Results: outward shift of the neighbours, defect formation energy and maximum shift of a host atom for phosphorus vacancies

This table holds the outward shift of the neighbours, defect formation energy and maximum shift of a host atom of 11 phosphorus vacancies, calculated with MACE-MPA-0 in MACE.

| crystal | crystal structure | defect | mean outward shift of neighbours (Å) | defect formation energy (eV) | max. shift of a host atom (Å) |
|---|---|---|---|---|---|
| Al4As3P | P-43m | P vacancy, cell of 31 atoms | -0.29 | 3.623 | 0.3 |
| TaWMo2P4 | Cm | P vacancy (next to 3 Mo, 1 Ta and 2 W), cell of 23 atoms | 0.03 | 2.682 | 0.1 |
| Al6InP7 | R3m | P vacancy (site 5 of 7), cell of 41 atoms | -0.31 | 3.599 | 0.4 |
| GaIn3P4 | P-4m2 | P vacancy (next to 4 In), +1.6% biaxial strain in the (001) plane, cell of 31 atoms | -0.36 | 1.950 | 0.4 |
| Al2InP3 | Imm2 | P vacancy (next to 2 Al and 2 In), cell of 29 atoms | -0.27 | 2.402 | 0.5 |
| RuP2 | Pnnm | P vacancy, cell of 23 atoms | 0.09 | 2.188 | 0.1 |
| AlGa2As2P | Imm2 | P vacancy, cell of 29 atoms | -0.33 | 3.124 | 0.4 |
| Al6SbAs2P3 | C2 | P vacancy (site 2 of 2), cell of 35 atoms | -0.30 | 3.409 | 0.5 |
| AlGa3As2P2 | R3m | P vacancy (site 2 of 2), cell of 31 atoms | -0.28 | 2.827 | 0.5 |
| AlP | zinc blende | P vacancy, cell of 53 atoms | -0.34 | 3.482 | 0.3 |
| Al3Ga2P5 | Cm | P vacancy (site 1 of 5), cell of 29 atoms | -0.36 | 2.991 | 0.4 |

The defect formation energy and the outward shift of the neighbours do not appear to be related in any clear way here. Averaged over the 8 crystals that contain aluminium, the outward shift of the neighbours is -0.31 Å. For the rest it is -0.08 Å. Defect energies are for neutral defects, with atoms exchanged with the pure elements.